Films with (110) faces: electron affinity, ionisation energy and band gap

Below you'll find electron affinity, ionisation energy and band gap of 12 films with (110) faces, as calculated with PBE0@PBE in GPAW 26.7.0. Before these runs, all structures were relaxed with PBEsol.

```
crystal        crystal structure              film  electron affinity (eV)  ionisation energy (eV)  band gap (eV)
AlP(110)             zinc blende            13.6 Å                   4.183                   6.548          2.365
CdSe(110)            zinc blende            17.2 Å                   4.099                   6.598          2.499
GaP(110)             zinc blende            13.5 Å                   3.841                   6.083          2.242
AgI(110)               rock salt            12.7 Å                   3.726                   6.314          2.587
InAlN2(110)                I-42d             6.6 Å                   3.716                   6.462          2.745
MgCdSe2(110)               I-42d            17.0 Å                   3.623                   7.014          3.391
SiTe2(110)                 I-42d             6.7 Å                   3.589                   5.851          2.262
GaN(110)             zinc blende             7.9 Å                   3.548                   7.016          3.468
BN(110)              zinc blende             7.6 Å                   3.248                   7.881          4.633
Pb3Te2Se(110)             I4/mmm             6.3 Å                   2.891                   4.933          2.043
SiC(110)             zinc blende  12.3 Å, H-capped                   2.676                   6.053          3.377
RbBr(110)              CsCl type            17.3 Å                   0.881                   6.513          5.633
```

- There is a tendency for band gap and ionisation energy to rise together: where the band gap is larger, the ionisation energy is usually higher too.
- Compare SiC(110) with AlP(110): SiC(110) has the larger band gap, 3.377 eV against 2.365 eV, while its ionisation energy of 6.053 eV is lower than the 6.548 eV of AlP(110).
- Splitting the table, the 3 crystals that contain nitrogen average 7.120 eV in ionisation energy, and the others 6.212 eV.